## Point defects in crystals that contain barium: calculated maximum gap near the Fermi level, maximum shift of a host atom and defect formation energy

Listed below are 8 point defects in crystals that contain barium together with their maximum gap near the Fermi level, maximum shift of a host atom and defect formation energy. These values were obtained from calculations with PBEsol performed in the unnamed plane-wave code.

```
crystal,crystal structure,defect,max. gap near the Fermi level (eV),max. shift of a host atom (Å),defect formation energy (eV)
Ba2ZrHfO6,P4/mmm,"Li interstitial, cell of 31 atoms",3.391,0.39,1.7
Ba3MgTaNbO9,P3m1,"O vacancy (next to 1 Mg and 1 Ta), cell of 29 atoms",2.344,0.15,6.4
Ba2CaWO6,I4/m,"Ba-on-Ca antisite, cell of 40 atoms",2.815,0.30,2.6
Ba2MgP2,Ibam,"Mg interstitial, cell of 31 atoms",0.804,0.50,1.3
Ba2ZnAsN,P2_1/m,"N interstitial, cell of 31 atoms",0.225,0.60,0.6
BaAl2Se2S2,Cccm,"Se vacancy, cell of 41 atoms",2.138,0.24,3.2
Ba2ZrSnO6,Fm-3m,"Sn-on-Zr antisite, cell of 40 atoms",2.941,0.02,5.6
Ba3SrMo4O16,P1,"O interstitial, cell of 25 atoms",2.996,0.80,1.0
```

A tendency was apparent for the maximum shift of a host atom to be smaller in crystals whose defect formation energy was higher. A comparison of the O vacancy in Ba3MgTaNbO9 and the Sn-on-Zr antisite in Ba2ZrSnO6 gave a contrary result: the O vacancy in Ba3MgTaNbO9 had a higher defect formation energy (6.4 eV, against 5.6 eV for the Sn-on-Zr antisite in Ba2ZrSnO6), but its maximum shift of a host atom was larger (0.15 Å, against 0.02 Å). Among these crystals, the Sn-on-Zr antisite in Ba2ZrSnO6 had the smallest maximum shift of a host atom (0.02 Å) and the O interstitial in Ba3SrMo4O16 the largest (0.80 Å). Only neutral defects were considered, and the pure elements served as the reservoir for exchanged atoms.